### Comparing minimum optical phonon frequency and maximum zone-centre phonon frequency without LO shift across crystals that contain silicon

This table lists the minimum optical phonon frequency and maximum zone-centre phonon frequency without LO shift of 6 crystals that contain silicon. The values were calculated with PBE+rVV10L in VASP. The calculations did not produce the mean atomic mass. It was worked out from the formula.

```
crystal  structure  min. optical phonon at Γ (cm⁻¹)  mean atomic mass (u)  max. phonon at Γ, no LO shift (cm⁻¹)
SiCO4        F-43m                          −220.55                  17.3                               1290.99
TiSiO4       F-43m                           −33.87                  23.3                               1058.80
Si5Sn         P3m1                            63.65                  43.2                                479.26
CaAlSi       P-6m2                           103.00                  31.7                                447.14
TiSi          Cmmm                           130.62                  38.0                                359.56
CoSi2     fluorite                           329.59                  38.4                                336.04
```

Sorting the crystals by minimum optical phonon frequency gives exactly the reverse of their order by maximum zone-centre phonon frequency without LO shift. There is no exception.

A negative entry in this table should be read as an imaginary frequency. If a structure has an imaginary frequency, it is not stable in this form.